### Crystals of two elements: elastic constant C12, transverse speed of sound and density

Listed below are the elastic constant C12, transverse speed of sound and density of 8 crystals of two elements, as calculated with PBE in GPAW.

```
crystal     structure  C12 (GPa)  transverse speed of sound (km/s)  density (g/cm³)
NbMo2          I4/mmm      141.9                               3.2              9.6
LaP         rock salt       27.5                               3.0              5.1
GeO2         P4_12_12        3.4                               2.5              3.7
CaPd2     cubic Laves       75.8                               2.3              7.2
Li3Cu      Cu3Au type       23.0                               2.3              2.3
YIn3       Cu3Au type       39.2                               1.9              7.2
Cd2Pt    antifluorite       71.5                               1.2             10.4
LuTl3      Cu3Au type       40.5                               1.0             12.3
```

Of all entries, LuTl3 has the highest density (12.3 g/cm³) and Li3Cu the lowest (2.3 g/cm³). As a tendency, density and elastic constant C12 rise together. Entries with a higher density generally show a higher elastic constant C12. Against this tendency, LuTl3 has a higher density than NbMo2 (12.3 g/cm³ against 9.6 g/cm³) but a lower elastic constant C12 (40.5 GPa against 141.9 GPa).